### Summary of defect formation energy and maximum atomic spin moment for point defects in crystals that contain phosphorus

Calculations with PBEsol in Quantum ESPRESSO gave the defect formation energy and maximum atomic spin moment listed here for 11 point defects in crystals that contain phosphorus.

```
crystal,crystal structure,defect,defect formation energy (eV),max. spin moment of an atom (μB)
Ga3AsP2,I-4m2,"Ga vacancy (next to 4 P), cell of 29 atoms",4.200,0.1
CaFe2AsP,I4mm,"P vacancy, cell of 24 atoms",4.563,1.7
BaLi4P2,I4_1/amd,"Ba vacancy, cell of 27 atoms",4.995,0.2
Ga6Sb3AsP2,P3m1,"Ga-on-P antisite (site 1 of 2), cell of 36 atoms",1.680,0.0
AlP,zinc blende,"Al-on-P antisite, cell of 32 atoms",5.657,0.3
MnP2O6,P-31m,"O vacancy, cell of 26 atoms",5.223,4.1
Al2AsPO8,I-4,"Al vacancy, cell of 23 atoms",13.496,0.6
GaIn5P6,P3m1,"Ga-on-P antisite (site 1 of 6), cell of 36 atoms",2.114,0.0
Al2PN,R3m,"P-on-Al antisite (4-fold site), cell of 28 atoms",1.647,0.0
MgCuP,Pnma,"Cu-on-P antisite, cell of 24 atoms",1.862,0.0
GaIn2SbP2,P3m1,"In vacancy (next to 1 P and 3 Sb), cell of 23 atoms",1.040,0.1
```

On the whole, the defect formation energy rose with the maximum atomic spin moment, though not in every case. The In vacancy in GaIn2SbP2 and the Ga-on-P antisite in GaIn5P6 went against this. The In vacancy in GaIn2SbP2 had the larger maximum atomic spin moment, 0.1 μB against 0.0 μB, but its defect formation energy, 1.040 eV, was lower than the 2.114 eV of the Ga-on-P antisite in GaIn5P6.

We considered neutral defects only, and their energies refer to the pure elements as the source and sink of atoms.